**Table of density, minimum direct gap and mean nearest-neighbour distance for crystals of space group Pnma that contain sulfur**

This table holds the density, minimum direct gap and mean nearest-neighbour distance that I calculated for 8 crystals of space group Pnma that contain sulfur. The calculations were done with PBEsol in GPAW 26.7.0.

| crystal | density (g/cm³) | minimum direct gap (eV) | mean nearest-neighbour distance (Å) |
|---|---|---|---|
| CsCSN | 3.11 | 4.186 | 1.7842 |
| TiSO5 | 2.75 | 2.205 | 1.5655 |
| CdBiS2Cl | 6.04 | 1.895 | 2.5996 |
| LaScS3 | 4.23 | 1.581 | 2.5847 |
| CuSbS2 | 5.17 | 0.930 | 2.3239 |
| HfSnS3 | 5.71 | 0.815 | 2.5370 |
| CuBiS2 | 6.57 | 0.673 | 2.3566 |
| Lu2S3 | 7.57 | 0.435 | 2.6900 |

Of all the crystals, Lu2S3 has the highest density, at 7.57 g/cm³, and TiSO5 has the lowest, at 2.75 g/cm³. The minimum direct gap and the density tend to move in opposite directions: a larger minimum direct gap usually comes with a lower density. CdBiS2Cl and CuSbS2 are an exception. CdBiS2Cl has the larger minimum direct gap (1.895 eV against 0.930 eV). Yet its density is higher, at 6.04 g/cm³ against 5.17 g/cm³.